### Crystals that contain phosphorus and their maximum zone-centre phonon frequency without LO shift and Poisson's ratio

Here we compare 14 crystals that contain phosphorus. For each, the table gives the maximum zone-centre phonon frequency without LO shift and Poisson's ratio. These were calculated with PBEsol+D3, using SIESTA. The calculations treat all these crystals alike. They do not reveal whether each can be made. Some exist only on paper.

| crystal | structure | max. phonon at Γ, no LO shift (cm⁻¹) | Poisson's ratio |
|---|---|---|---|
| SiBPN4 | R3 | 1384.7 | 0.3278 |
| Sr2Au2AsP | P-6m2 | 215.2 | 0.2453 |
| P2Te2Se | R-3m | 331.3 | 0.2326 |
| Al3AsP2 | Imm2 | 446.6 | 0.2769 |
| In3AsP2 | Imm2 | 331.4 | 0.3028 |
| AlTlAsP | R3m | 423.3 | 0.2953 |
| LiZnP | half-Heusler | 392.2 | 0.1973 |
| AgBiPCl | R3m | 295.0 | 0.3784 |
| GaP | zinc blende | 368.2 | 0.2483 |
| InP | zinc blende | 305.1 | 0.2946 |
| Al3SbAsP | P3m1 | 426.1 | 0.2753 |
| AlP | zinc blende | 449.8 | 0.2799 |
| BP | zinc blende | 834.6 | 0.1307 |
| AlInBiP | P3m1 | 409.6 | 0.3086 |

In this table, knowing the maximum zone-centre phonon frequency without LO shift of a crystal tells us little about its Poisson's ratio. Of all crystals in the table, AgBiPCl has the highest Poisson's ratio, at 0.3784. The lowest Poisson's ratio belongs to BP, at 0.1307. The series BP 0.1307, AlP 0.2799, GaP 0.2483, InP 0.2946 replaces one element by the next one down its group. The Poisson's ratio shows no steady trend along it.